Computed shear modulus, effective electron mass and Poisson's ratio of crystals that contain hafnium

The shear modulus, effective electron mass and Poisson's ratio of 19 crystals that contain hafnium were determined by PBE calculations in the unnamed code and are presented below.

| crystal | shear modulus (GPa) | electron mass (mₑ) | Poisson's ratio |
|---|---|---|---|
| HfSiO4 (F-43m) | 22 | 0.647 | 0.40 |
| Hf2GeO6 (C2) | 12 | 0.629 | 0.02 |
| BaHfAl2O6 (P4/mmm) | 118 | 0.563 | 0.24 |
| HfO2 (P2_1/c) | 95 | 1.462 | 0.29 |
| HfGeO4 (P2_1/c) | 105 | 0.401 | 0.28 |
| ZrHf2SnO8 (Cm) | 44 | 0.685 | 0.38 |
| Sr2HfPbO6 (Fm-3m) | 67 | 0.306 | 0.29 |
| Ba2Hf2S3O3 (Fmmm) | 64 | 0.316 | 0.24 |
| BaSrHf2O6 (Fm-3m) | 98 | 0.487 | 0.24 |
| BaSrHf2O6 (Cmmm) | 95 | 0.498 | 0.24 |
| Ba2SrHf3O9 (P4/mmm) | 97 | 0.489 | 0.24 |
| HfSiGeSnO8 (Cmm2) | 114 | 0.314 | 0.27 |
| HfAl2PbO6 (P4/mmm) | 118 | 0.498 | 0.25 |
| MgHfO3 (P4/mbm) | 46 | 0.318 | 0.37 |
| BaSrHf2O6 (P4/mmm) | 97 | 0.489 | 0.24 |
| Zr3Hf3N8 (Imm2) | 90 | 0.263 | 0.31 |
| Mg2HfSnO6 (R3) | 88 | 0.401 | 0.26 |
| Hf2SiGeO8 (Cmmm) | 118 | 0.389 | 0.27 |
| HfPbO3 (cubic perovskite) | 85 | 0.278 | 0.28 |

A comparison of the Poisson's ratio with the effective electron mass yields no discernible pattern across this set. The largest effective electron mass in the table, 1.462 mₑ, belongs to HfO2, and the smallest, 0.263 mₑ, to Zr3Hf3N8.